## The density, effective hole mass and effective electron mass of crystals of three elements

This table gathers density, effective hole mass and effective electron mass for 7 crystals of three elements. All of them came from r2SCAN calculations run in the unnamed plane-wave code.

| crystal | density (g/cm³) | hole mass (mₑ) | electron mass (mₑ) |
|---|---|---|---|
| Cd2P2O7 (C2/m) | 4.82 | 1.470 | 0.42 |
| Al2InN3 (P6_3mc) | 4.84 | 0.772 | 0.24 |
| ZnGa2Se4 (I-4) | 5.10 | 0.349 | 0.17 |
| ZnCdSe2 (P3m1) | 5.42 | 0.321 | 0.11 |
| AlAuSe2 (I-42d) | 6.55 | 0.271 | 0.09 |
| Ga5BP6 (Cm) | 4.06 | 0.256 | 0.31 |
| Ga7As5P2 (R3m) | 4.98 | 0.158 | 0.08 |

Crystals with a larger effective electron mass mostly had a lower density. One exception was ZnCdSe2 compared with Ga7As5P2. Its effective electron mass was larger, at 0.11 mₑ versus 0.08 mₑ, but its density, at 5.42 g/cm³, was higher than the 4.98 g/cm³ of Ga7As5P2.

No crystal in the table exceeded the density of AlAuSe2, which came to 6.55 g/cm³, and none fell below the 4.06 g/cm³ of Ga5BP6. Among the 3 crystals that contain selenium, the density averaged 5.69 g/cm³, against 4.67 g/cm³ among the rest.